Using VASP 6.6.1 at the PBE+U level, we computed the lattice parameter a and band gap on the k-point mesh of 14 crystals of space group P4/mmm that contain iron. The table collects these results. Zero stands for any gap under 0.1 eV.

<table>
<tr><th>crystal</th><th>a (Å)</th><th>gap on the k-point mesh (eV)</th></tr>
<tr><td>Sr2YFe3O8</td><td>3.89</td><td>1.53</td></tr>
<tr><td>Ca2YFe3O8</td><td>3.84</td><td>1.98</td></tr>
<tr><td>Na3ZnFe2F9</td><td>4.13</td><td>1.74</td></tr>
<tr><td>RbKFeF4</td><td>4.27</td><td>3.32</td></tr>
<tr><td>Ca2ScFe3O8</td><td>3.79</td><td>1.96</td></tr>
<tr><td>Sr2SmFe3O8</td><td>3.91</td><td>1.42</td></tr>
<tr><td>Gd2In8Fe</td><td>4.63</td><td>0.00</td></tr>
<tr><td>Rb2MnFeF6</td><td>4.30</td><td>3.56</td></tr>
<tr><td>K3LiFe2F9</td><td>4.07</td><td>0.00</td></tr>
<tr><td>RbKFe2F6</td><td>5.92</td><td>3.61</td></tr>
<tr><td>Eu2Al8Fe</td><td>4.30</td><td>0.00</td></tr>
<tr><td>K3Fe2CoF9</td><td>4.18</td><td>1.24</td></tr>
<tr><td>K3Fe2NiF9</td><td>4.18</td><td>2.52</td></tr>
<tr><td>Gd2Ga8Fe</td><td>4.26</td><td>0.00</td></tr>
</table>

No crystal in the table exceeds RbKFe2F6 in lattice parameter a (5.92 Å), and none falls below Ca2ScFe3O8 (3.79 Å). For these crystals, the lattice parameter a and the band gap on the k-point mesh appear to vary independently of each other.